### Calculated density, minimum direct gap and volume per atom for crystals that contain hafnium

This table lists the density, minimum direct gap and volume per atom of 8 crystals that contain hafnium. The values were calculated with rSCAN in GPAW 26.7.0. The mean atomic mass depends only on the chemical formula. It is therefore not a calculated property.

| crystal | structure | mean atomic mass (u) | density (g/cm³) | minimum direct gap (eV) | volume per atom (Å³) |
|---|---|---|---|---|---|
| HfSnO4 | Cmmm | 60.20 | 8.14 | 3.10 | 12.28 |
| CaHfO3 | cubic perovskite | 53.31 | 6.51 | 4.59 | 13.61 |
| ZrHfO4 | I-4m2 | 55.62 | 6.55 | 4.86 | 14.09 |
| HfC | zinc blende | 95.25 | 9.96 | 0.56 | 15.88 |
| HfPdGe | half-Heusler | 119.18 | 10.49 | 1.76 | 18.87 |
| HfRhSb | half-Heusler | 134.39 | 10.88 | 1.94 | 20.52 |
| HfRhBi | half-Heusler | 163.46 | 12.51 | 0.59 | 21.70 |
| ZrHfSe4 | I-4m2 | 97.60 | 6.06 | 0.69 | 26.73 |

The highest density in the table belongs to HfRhBi (12.51 g/cm³). The lowest density belongs to ZrHfSe4 (6.06 g/cm³). In most cases, a higher density goes with a higher mean atomic mass. Comparing HfSnO4 and ZrHfSe4 shows an exception. The density is higher for HfSnO4 (8.14 g/cm³) than for ZrHfSe4 (6.06 g/cm³). The mean atomic mass, however, is lower for HfSnO4 (60.20 u) than for ZrHfSe4 (97.60 u). ZrHfSe4 has the heavier atoms of the two. Even so, it is the less dense crystal. Its volume per atom is 26.73 Å³, against 12.28 Å³ for HfSnO4. Since density is mass per volume, this difference in volume explains the result. I split the table into two groups. The 3 crystals that contain oxygen have a mean density of 7.07 g/cm³. For the rest, the mean is 9.98 g/cm³.